## Calculated band gap and mean nearest-neighbour distance of crystals that contain fluorine

This table brings together 9 crystals that contain fluorine and reports their band gap and mean nearest-neighbour distance, which we compute with LDA in GPAW. Unlike the other columns, the mean atomic mass needs no calculation, since the formula fixes it.

| crystal | structure | band gap (eV) | mean nearest-neighbour distance (Å) | mean atomic mass (u) |
|---|---|---|---|---|
| NaGaF4 | R-3m | 4.396 | 2.02 | 28.12 |
| KMgF3 | cubic perovskite | 7.426 | 2.12 | 24.08 |
| BaLiF3 | cubic perovskite | 6.582 | 2.12 | 40.25 |
| LiF | CsCl type | 8.056 | 2.15 | 12.97 |
| NaF | zinc blende | 5.494 | 2.15 | 20.99 |
| Cu2Ag2PF | P4mm | 0.000 | 2.23 | 65.47 |
| Zn2PF | P-6m2 | 0.000 | 2.30 | 45.18 |
| BaCuSF | P4/nmm | 1.438 | 2.47 | 62.98 |
| Cs2InBiF6 | Fm-3m | 1.425 | 2.48 | 70.36 |

The mean nearest-neighbour distance and the mean atomic mass mostly rise together in this table. LiF and NaGaF4 run against this trend: LiF has the larger mean nearest-neighbour distance (2.15 Å against 2.02 Å), yet its mean atomic mass is lower, 12.97 u against 28.12 u. At the top of the range in mean nearest-neighbour distance stands Cs2InBiF6 with 2.48 Å. At the bottom stands NaGaF4 with 2.02 Å. The band gaps from LDA usually fall below the measured ones.